Crystals of space group C2/m that contain oxygen and their density and band gap

The table lists the density and band gap of 18 crystals of space group C2/m that contain oxygen, as calculated with LDA in SIESTA.

```
crystal    density (g/cm³)  band gap (eV)
SiO2                   3.7            5.4
Sc2Si2O7               3.5            4.4
ZrO2                   4.7            4.4
Sc2Ge2O7               4.3            4.2
TaAlO4                 6.5            4.0
NbAlO4                 4.4            3.4
Sc2Sn2O7               4.7            2.6
MgZnO2                 5.5            2.4
Ga2O3                  6.0            2.3
AlInO3                 5.9            2.1
V2ZnO6                 4.7            2.1
TaNbO5                 6.2            1.6
BaSbO3                 6.8            0.4
BaBiO3                 8.1            0.0
NiHgPd2O4              9.0            0.0
CoHgPd2O4              9.1            0.0
HfNb3O8                6.9            0.0
HfV3O8                 6.3            0.0
```

A general tendency is observed for the band gap to fall as the density rises. The tendency is not followed by TaAlO4 and V2ZnO6. Although the density of TaAlO4 is higher (6.5 g/cm³ against 4.7 g/cm³), its band gap is larger than that of V2ZnO6 (4.0 eV against 2.1 eV).